**Mean nearest-neighbour distance, electron affinity, ionisation energy and minimum direct gap of films with (110) faces that contain arsenic**

The mean nearest-neighbour distance, electron affinity, ionisation energy and minimum direct gap of 10 films with (110) faces that contain arsenic in this table come from PBEsol calculations in Quantum ESPRESSO.

\begin{tabular}{lrrrrrr}
\hline
crystal & crystal structure & film & mean nearest-neighbour distance (Å) & electron affinity (eV) & ionisation energy (eV) & minimum direct gap (eV) \\
\hline
Al7Sb2As5(110) & – & 14 Å, Sb at the surface & 2.46 & 4.53 & 4.744 & 0.9 \\
In2AsN(110) & – & 9 Å, N at the surface & 2.29 & 4.69 & 4.840 & 0.2 \\
InAs(110) & zinc blende & 8.6 Å & 2.62 & 4.07 & 4.905 & 0.8 \\
In3As2P(110) & – & 13 Å, P at the surface & 2.58 & 4.43 & 4.976 & 0.5 \\
Ga5As2P3(110) & – & 10 Å, As at the surface & 2.35 & 4.29 & 5.010 & 1.4 \\
LiAsSe2(110) & C2/m & 10.9 Å & 2.46 & 4.63 & 5.110 & 0.5 \\
Ga2InAs3(110) & Cmc2\_1 & 8.0 Å & 2.45 & 3.83 & 5.122 & 1.3 \\
B3AsP2(110) & – & 10 Å, As at the surface & 1.93 & 4.82 & 5.214 & 1.5 \\
Cd2As2O7(110) & C2/m & 5.5 Å & 1.81 & 5.44 & 7.497 & 2.2 \\
ScAsO4(110) & I4\_1/amd & 7.1 Å & 1.79 & 4.64 & 7.821 & 3.2 \\
\hline
\end{tabular}

Of all crystals here, InAs(110) has the largest mean nearest-neighbour distance and ScAsO4(110) the smallest. The electron affinity and the mean nearest-neighbour distance tend to move in opposite directions: a larger electron affinity mostly comes with a smaller mean nearest-neighbour distance. Compare In3As2P(110) and Ga2InAs3(110): the electron affinity is larger for In3As2P(110) (4.43 eV, against 3.83 eV), but the mean nearest-neighbour distance is larger (2.58 Å, against 2.45 Å). LiAsSe2(110) and Ga5As2P3(110) likewise go against the tendency. The electron affinity of LiAsSe2(110) is larger (4.63 eV against 4.29 eV), and still its mean nearest-neighbour distance is larger (2.46 Å against 2.35 Å). LiAsSe2(110) and ScAsO4(110) have nearly the same electron affinity, 4.63 eV and 4.64 eV, but their mean nearest-neighbour distance differs clearly: 2.46 Å against 1.79 Å.